Calculated elastic constant C44 and minimum optical phonon frequency of crystals that contain zirconium

Listed here are elastic constant C44 and minimum optical phonon frequency for 12 crystals that contain zirconium. They were obtained from calculations with SIESTA 5.4.2 at the LDA level.

| crystal | structure | C44 (GPa) | min. optical phonon at Γ (cm⁻¹) |
|---|---|---|---|
| ZrSiC2 | P-6m2 | 76.19 | -381.96 |
| ZrWS4 | P-6m2 | 10.87 | 25.04 |
| ZrTiS4 | P-3m1 | 19.65 | 42.92 |
| ZrPbN2 | R-3m | 91.09 | 45.64 |
| Zr2BrN2Cl | R3m | 10.90 | 100.13 |
| Zr4CoIr3Sb4 | P-43m | 79.39 | 102.31 |
| ZrZnAg2 | Heusler | 77.29 | 131.89 |
| Zr3CN | R3c | 109.13 | 135.46 |
| ZrPtGe | half-Heusler | 80.60 | 184.00 |
| ZrCoAs | half-Heusler | 83.18 | 227.77 |
| ZrCoP | half-Heusler | 87.50 | 277.27 |
| ZrS | WC type | 150.38 | 323.39 |

There is a tendency for the minimum optical phonon frequency to be higher in crystals whose elastic constant C44 is higher, with some exceptions. A counterexample is ZrPbN2 against ZrZnAg2: its elastic constant C44 is higher (91.09 GPa against 77.29 GPa), but its minimum optical phonon frequency of 45.64 cm⁻¹ is lower than the 131.89 cm⁻¹ of ZrZnAg2. The same inconsistency appears for ZrSiC2 relative to Zr2BrN2Cl. ZrSiC2 has the higher elastic constant C44 (76.19 GPa vs. 10.90 GPa), whereas its minimum optical phonon frequency is lower (-381.96 cm⁻¹ vs. 100.13 cm⁻¹). Of the crystals listed, ZrS has the highest elastic constant C44, at 150.38 GPa, and ZrWS4 the lowest, at 10.87 GPa. ZrSiC2 and ZrZnAg2 have nearly the same elastic constant C44 (76.19 GPa and 77.29 GPa) but clearly different minimum optical phonon frequencies (-381.96 cm⁻¹ and 131.89 cm⁻¹). A negative value in this table stands for an imaginary phonon frequency and means that the structure is unstable in this form.